### Calculated values: densities of crystals of two elements

The table lists the calculated densities of 11 crystals of two elements, obtained with PBEsol+D4 in the unnamed code. The mean atomic mass follows from the formula and is not a calculated result.

| crystal | structure | density (g/cm³) | mean atomic mass (u) |
|---|---|---|---|
| Hf2Si | I4/mcm | 11.8 | 128.4 |
| PtSe2 | CdI2 type | 9.6 | 117.7 |
| TaSi2 | P6_222 | 9.3 | 79.0 |
| PdTe2 | CdI2 type | 8.6 | 120.5 |
| TiPd | CsCl type | 8.4 | 77.1 |
| In2Sb | P6_3/mmc | 7.6 | 117.1 |
| ZrN | rock salt | 7.5 | 52.6 |
| CdF2 | fluorite | 6.5 | 50.1 |
| CaIn | CsCl type | 4.8 | 77.4 |
| BaS | rock salt | 4.5 | 84.7 |
| KF | rock salt | 2.6 | 29.0 |

- Among these crystals, Hf2Si has the highest density, at 11.8 g/cm³, and KF the lowest density, at 2.6 g/cm³.
- A higher density mostly goes with a higher mean atomic mass.
- Compared with BaS, TiPd has the higher density (8.4 g/cm³ against 4.5 g/cm³), yet its mean atomic mass is lower, at 77.1 u against 84.7 u.
- BaS has the heavier atoms but also the larger volume per atom, 31.2 Å³ compared with 15.2 Å³ for TiPd. This is why it is less dense than TiPd.
- Nearly equal density does not imply similar mean atomic mass: In2Sb and ZrN have 7.6 g/cm³ and 7.5 g/cm³, but 117.1 u and 52.6 u.